# Table of minimum optical phonon frequency, minimum direct gap and Debye temperature for crystals that contain oxygen

This table holds minimum optical phonon frequency, minimum direct gap and Debye temperature for 9 crystals that contain oxygen. The values come from HSE06 calculations in the unnamed code.

| crystal | min. optical phonon at Γ (cm⁻¹) | minimum direct gap (eV) | elastic Debye temperature (K) |
|---|---|---|---|
| La4TeSO4 (Cmmm) | 35.4 | 3.425 | 260.3 |
| YAlCO (P6_3mc) | 106.9 | 3.131 | 688.3 |
| MgTa2O6 (C2/m) | -129.9 | 6.189 | 360.8 |
| ZnO (wurtzite) | 99.2 | 2.508 | 421.8 |
| LuTaO4 (Cmc2_1) | 70.0 | 5.481 | 393.7 |
| MgAs2O6 (C2/m) | 41.7 | 4.855 | 436.9 |
| TaNbGa2O8 (P2) | 128.0 | 5.073 | 541.1 |
| YGaCO (P6_3mc) | 88.7 | 3.523 | 582.3 |
| ScSiO (R-3m) | 154.2 | 1.513 | 632.8 |

The highest Debye temperature belongs to YAlCO, the lowest to La4TeSO4. Debye temperature and minimum optical phonon frequency mostly rise together here. YAlCO runs against this: its Debye temperature is higher than that of TaNbGa2O8 (688.3 K against 541.1 K), but its minimum optical phonon frequency is lower (106.9 cm⁻¹ against 128.0 cm⁻¹).

The table reports imaginary phonon frequencies as negative numbers, which mark the structure as unstable in this form.